The linear thermal expansion coefficient at 300 K, longitudinal speed of sound and heat capacity at 300 K of crystals of three elements

The table below lists the linear thermal expansion coefficient at 300 K, longitudinal speed of sound and heat capacity at 300 K of 6 crystals of three elements, all calculated with PET-OMAD-S in UPET.

```
crystal   structure  linear thermal expansion at 300 K (×10⁻⁶/K)  longitudinal speed of sound (km/s)  isobaric heat capacity at 300 K (J/(K·mol of atoms))
KBiS2          R-3m                                        21.29                                 3.8                                                  24.6
TaNbIr6       Fm-3m                                         6.03                                 5.3                                                  24.1
YTaSe4         P2/c                                         9.54                                 3.8                                                  24.1
SrPd2Si2     I4/mmm                                        14.27                                 4.9                                                  23.8
LaRu2P2      I4/mmm                                        13.07                                 5.0                                                  22.8
ZrTiO4     I4_1/amd                                         3.19                                 7.6                                                  18.9
```

Crystals with a larger linear thermal expansion coefficient at 300 K tend to have a lower longitudinal speed of sound, though not in every case. Compare SrPd2Si2 with YTaSe4. SrPd2Si2 has a larger linear thermal expansion coefficient at 300 K, 14.27 ×10⁻⁶/K against 9.54 ×10⁻⁶/K, and still its longitudinal speed of sound, at 4.9 km/s, is higher than that of YTaSe4, at 3.8 km/s.